## Calculated elastic constant C11 and Debye temperature for crystals of space group I4/mmm that contain indium

Using UPET 0.3.1, the elastic constant C11 and Debye temperature of the 7 crystals of space group I4/mmm that contain indium collected in this table were computed with PET-OMAD-S.

```
crystal     C11 (GPa)  elastic Debye temperature (K)
InAu2          101.82                          103.2
Ba3In2O5F2     149.85                          313.1
Nb8In          165.21                          217.4
V2In           204.30                          397.6
Lu3InN4        258.07                          463.4
Y3InN4         299.75                          539.7
Sc4InN5        399.56                          741.6
```

Across the table, the elastic constant C11 ranges from 101.82 GPa for InAu2 to 399.56 GPa for Sc4InN5. Moving to entries with a higher elastic constant C11, one usually finds that the Debye temperature is higher as well. Compared with Ba3In2O5F2, Nb8In has a higher elastic constant C11 (165.21 GPa vs. 149.85 GPa) and still a lower Debye temperature (217.4 K vs. 313.1 K), contrary to the trend. On average, crystals that contain nitrogen (3 of them) show an elastic constant C11 of 319.13 GPa, and the others one of 155.30 GPa.